Calculated values of change in volume per atom and distance to the site's neighbours for 13 point defects in crystals that contain silicon follow. Method: MACE-MPA-0. Program: MACE 0.3.16.

| crystal | crystal structure | defect | change in volume (%) | mean distance to neighbours (Å) |
|---|---|---|---|---|
| MgSiO3 | Pnma | Se-doped, cell of 40 atoms | 6.4 | 2.3237 |
| Mg2SiO4 | P-3m1 | 12.5% In | 2.2 | 2.0556 |
| TiPtSi2 | Pmn2_1 | 25% Ge | 2.1 | 2.6500 |
| ZrSiO4 | I4_1/a | 12.5% In | 1.0 | 2.3140 |
| TiTaSi2 | Immm | As-doped, +1% biaxial strain in the (010) plane, cell of 32 atoms | 1.0 | 2.8871 |
| Y2SiGeO7 | Cm | N-doped, cell of 33 atoms | 0.7 | 1.7528 |
| Si4Ge7Sn3 | Cm | 14.3% As | 0.6 | 2.5759 |
| Si4Ge3C | Pm | B-doped, cell of 32 atoms | 0.6 | 2.1011 |
| Si3Ge9Sn4 | P3m1 | 25% In | 0.3 | 2.6302 |
| SiO2 | rutile | N-doped, +1% biaxial strain in the (001) plane, cell of 24 atoms | 0.2 | 1.7750 |
| SiSn | R3m | 6.25% P | -0.4 | 2.6259 |
| SiGe2Sn | P3m1 | Ta-doped, cell of 36 atoms | -1.3 | 2.5216 |
| Si4Sn3 | R3m | 16.7% Al | -2.7 | 2.4735 |

No clear link between change in volume per atom and distance to the site's neighbours appears here.